The table lists the formation energy and mean nearest-neighbour distance of 9 crystals of space group Imma that contain sulfur. All values were calculated with r2SCAN in VASP.

```
crystal	formation energy (eV/atom)	mean nearest-neighbour distance (Å)
Al2CdS2O2	-1.727	2.14
Ca3SiS	-1.145	2.78
Sr3SiS	-1.129	2.95
SnSO	-1.042	2.25
TiSnS4	-0.942	2.47
WMoS3O	-0.748	2.20
PdPbS2	-0.505	2.46
Sn3PbSeS3	-0.458	2.93
CoCu2S4	-0.317	2.26
```

Knowing the formation energy of a crystal here does not help predict its mean nearest-neighbour distance. Sr3SiS has the largest mean nearest-neighbour distance in the table, 2.95 Å. Al2CdS2O2 has the smallest mean nearest-neighbour distance, 2.14 Å.